## Band gaps of crystals that contain oxygen

The table holds 7 crystals that contain oxygen. It lists their band gaps. PySCF 2.15.1 was used to compute these with revPBE. All structures had been relaxed with r2SCAN before this step. Mean atomic mass is taken from the formula. It is not part of the computed results. Calculations with revPBE usually underestimate band gaps compared with measurement.

```
crystal            structure  band gap (eV)  mean atomic mass (u)
PbZrO3      cubic perovskite          2.414                  69.3
FeO                rock salt          0.000                  35.9
ZnO                rock salt          0.962                  40.7
Ca3ZnO4                Pm-3m          1.151                  31.2
ZrHf2GeO8               Pmm2          4.020                  54.1
BaSrZrTiO6                Pm          2.454                  46.0
V2O                     C222          0.000                  39.3
```

3 crystals contain zirconium. Their mean band gap is 2.963 eV. The mean for the others is 0.528 eV. The band gap mostly grows with the mean atomic mass. A few crystals may break this pattern. Compare V2O with Ca3ZnO4. The mean atomic mass is higher for V2O, at 39.3 u against 31.2 u. The band gap of V2O, 0.000 eV, is nevertheless smaller than that of Ca3ZnO4, 1.151 eV.